## Sheets that contain sulfur, calculated electron affinity and ionisation energy

For 15 sheets that contain sulfur we calculated the electron affinity and ionisation energy with PBE in VASP. The values are set out in the following table.

| crystal | electron affinity (eV) | ionisation energy (eV) |
|---|---|---|
| In2S3 | 5.751 | 6.869 |
| HfSn2SeS5 | 5.582 | 6.167 |
| Sn3TeSe3S2 | 5.298 | 5.397 |
| Sn2SeS3 | 5.283 | 6.509 |
| MnNiP2S6 | 5.114 | 5.303 |
| Zr2Hf2TeSe3S4 | 5.074 | 5.456 |
| Ta2W2Te4Se3S | 4.922 | 4.973 |
| Hf4PtTe2S8 | 4.899 | 5.010 |
| PtSn2S6 | 4.855 | 6.351 |
| Bi6Te6Se2S | 4.589 | 5.473 |
| Au2HgSiS4 | 4.518 | 5.479 |
| Ga6Te2Se3S | 4.021 | 5.629 |
| Ga6Te2SeS3 | 3.997 | 5.673 |
| Ge4TeS3 | 3.281 | 4.476 |
| AlHSO | 2.108 | 5.726 |

The electron affinity shows no clear dependence on the ionisation energy in these results. Ga6Te2SeS3 and AlHSO are almost level on ionisation energy, at 5.673 eV and 5.726 eV, yet the electron affinity is 3.997 eV for the one and 2.108 eV for the other. At the top of the range for ionisation energy is In2S3, with 6.869 eV. At the bottom is Ge4TeS3, with 4.476 eV.